**Calculated density of states near the Fermi level and volume per atom of crystals that contain silicon**

The density of states near the Fermi level and volume per atom were calculated for 12 crystals that contain silicon. The method is AM05. The program is SIESTA 5.4.2.

```
crystal	structure	DOS within 0.2 eV of the Fermi level (states/eV per atom)	volume per atom (Å³)
MgSiSb2	P3m1	0.41	31.2
CaAl2Si2	P-3m1	0.15	20.6
Si3Sn2C	Imm2	0.13	20.5
HfSi2	Fddd	0.30	15.6
Pd3Si2	P-6m2	0.45	15.2
ZrTiVSi3	Amm2	0.48	15.1
Ti2TaSi2	P4/mbm	0.43	15.0
PdSi	Pnma	0.25	14.5
Ti3NiSi4	Pm	0.49	13.6
Ni3Si2	P-6m2	0.42	11.6
WSiC2	P6_3mc	0.36	11.6
SiC	Cm	0.17	10.5
```

No clear tendency connects the volume per atom with the density of states near the Fermi level in these crystals. The density of states near the Fermi level is highest for Ti3NiSi4 (0.49 states/eV per atom) and lowest for Si3Sn2C (0.13 states/eV per atom).